# Table of elastic constant C11, elastic constant C12 and minimum optical phonon frequency for crystals that contain zinc

We calculated the elastic constant C11, elastic constant C12 and minimum optical phonon frequency of 11 crystals that contain zinc with PET-MAD-S 1.6 in UPET 0.3.1. The results are collected in the table.

\begin{tabular}{lrrrr}
\hline
crystal & structure & C11 (GPa) & C12 (GPa) & min. optical phonon at Γ (cm⁻¹) \\
\hline
Zn3O4 & Fd-3m & 158 & 150.67 & 132.8 \\
Zn3Be2SeS4 & I-4m2 & 146 & 29.67 & 75.8 \\
Zn4WO7 & F-43m & 178 & 142.07 & 69.9 \\
ZnAlInS4 & R3m & 115 & 67.69 & 57.9 \\
Mg3ZnSe4 & R-3m & 122 & 45.71 & 46.7 \\
Mg3Zn3Se2S4 & P3m1 & 96 & 46.91 & 34.4 \\
ZnHgSe2 & P3m1 & 75 & 39.70 & 32.6 \\
MgZnGeSb2 & P-6m2 & 70 & 36.68 & 16.2 \\
TiZnBr6 & R-3 & 44 & 13.18 & -37.3 \\
TiZnI6 & R-3 & 39 & 12.98 & -49.7 \\
Ba2ZnWS6 & Fm-3m & 108 & 57.67 & -64.3 \\
\hline
\end{tabular}

The highest minimum optical phonon frequency belongs to Zn3O4 (132.8 cm⁻¹). The lowest belongs to Ba2ZnWS6 (-64.3 cm⁻¹). As a tendency, the elastic constant C11 is higher for the crystals with a higher minimum optical phonon frequency. MgZnGeSb2 does not follow this tendency: its minimum optical phonon frequency is higher than that of Ba2ZnWS6 (16.2 cm⁻¹ compared with -64.3 cm⁻¹), yet its elastic constant C11 is lower (70 GPa compared with 108 GPa). Where the table lists a negative phonon frequency, the mode is imaginary. The corresponding structure is therefore not stable in this form.